Calculated gap between filled and empty levels and maximum atomic spin moment for point defects in crystals that contain nitrogen

I ran HSE06@PBE calculations in GPAW for 9 point defects in crystals that contain nitrogen. The table gives their gap between filled and empty levels and maximum atomic spin moment. The crystal structures had been relaxed beforehand with PBEsol, a different method from the one used here.

```
crystal  crystal structure                                                                     defect  gap between filled and empty levels (eV)  max. spin moment of an atom (μB)
Si3N4                I-43d                                         Si-on-N antisite, cell of 28 atoms                                      1.22                              0.23
GaN            zinc blende                                               Ga vacancy, cell of 31 atoms                                      0.94                              0.23
Ga2InN3              I-4m2                                               In vacancy, cell of 29 atoms                                      0.49                              0.22
MgGeN2              Pna2_1                                                  C-doped, cell of 32 atoms                                      1.75                              0.21
AlN               wurtzite                                           N interstitial, cell of 49 atoms                                      2.07                              0.20
SiGeN2O                 Cm                                                 Sb-doped, cell of 30 atoms                                      1.43                              0.19
Ca2IN                 R-3m                                               Ca vacancy, cell of 27 atoms                                      0.52                              0.18
GaAlN2                C222  N interstitial, −1.5% biaxial strain in the (110) plane, cell of 33 atoms                                      1.77                              0.16
Al2GaN3             Cmc2_1                                  N vacancy (site 2 of 3), cell of 47 atoms                                      0.95                              0.13
```

The N interstitial in AlN comes out with the largest gap between filled and empty levels, 2.07 eV. At the other end is the In vacancy in Ga2InN3, with 0.49 eV. Gap between filled and empty levels and maximum atomic spin moment don't seem to be related here in any clear way. 3 crystals in the table contain aluminium. Their mean gap between filled and empty levels is 1.60 eV, against 1.06 eV for the others.